Table of films that contain titanium with their density of states near the Fermi level and work function

Each row of the table belongs to one of 11 films that contain titanium and shows its density of states near the Fermi level and work function, as VASP calculates them with LDA. We use crystal structures that PBE relaxed beforehand.

| crystal | crystal structure | film | DOS within 0.2 eV of the Fermi level (states/eV per atom) | work function (eV) |
|---|---|---|---|---|
| TiWO4(010) | Cmmm | 6.9 Å | 0.80 | 5.564 |
| HfTiSiC(010) | Pmc2_1 | 14.4 Å | 0.45 | 4.226 |
| Ti2AlGa(110) | Pmmm | 6.9 Å | 1.21 | 4.525 |
| TiCo2Hg(110) | Heusler | 4.3 Å | 1.12 | 4.685 |
| TiSi(010) | Pnma | 7.3 Å | 0.71 | 4.203 |
| TiTaRe2(110) | Heusler | 4.5 Å | 1.20 | 4.856 |
| TiPtSi2(010) | Pmc2_1 | 18.7 Å | 0.57 | 5.014 |
| TiAlNi2(110) | Heusler | 8.3 Å | 0.76 | 4.476 |
| TiAl4(100) | C2/m | 3.6 Å | 1.10 | 4.584 |
| TiAl2Ni(100) | I4/mmm | 4.3 Å | 1.16 | 4.426 |
| TiH2(101) | I4/mmm | 10.2 Å | 0.60 | 4.516 |

Across the table, the density of states near the Fermi level and the work function vary without any evident connection.